**Table of calculated band gaps for crystals that contain tellurium**

The band gaps reported here for 12 crystals that contain tellurium are calculated values. They were obtained with ABINIT, using LDA. Structural relaxation was carried out with PBEsol before the calculations reported here. The mean atomic mass depends only on the chemical formula and is therefore not a result of the calculations.

| crystal | mean atomic mass (u) | band gap (eV) |
|---|---|---|
| Mg6WTeO12 (R-3) | 32 | 3.26 |
| Cs2TeCl6 (Fm-3m) | 67 | 2.49 |
| K2TeCl6 (Fm-3m) | 46 | 2.31 |
| BeTe (wurtzite) | 68 | 2.16 |
| BaTeO4 (F-43m) | 55 | 1.99 |
| ZnTe (wurtzite) | 96 | 1.12 |
| Zn4Te3Se (P-4m2) | 90 | 0.93 |
| KInTe2 (I4/mcm) | 102 | 0.82 |
| ZnCd2Te3 (P3m1) | 112 | 0.51 |
| AgSbTe2 (R-3m) | 121 | 0.00 |
| ScCuTeS (Pmm2) | 67 | 0.00 |
| Hg4Te3Se (P-4m2) | 158 | 0.00 |

In general, a larger band gap is accompanied by a lower mean atomic mass. One deviation from the trend is found when ZnTe is compared with ScCuTeS: with a larger band gap (1.12 eV against 0.00 eV), ZnTe nevertheless has a mean atomic mass that is higher (96 u against 67 u).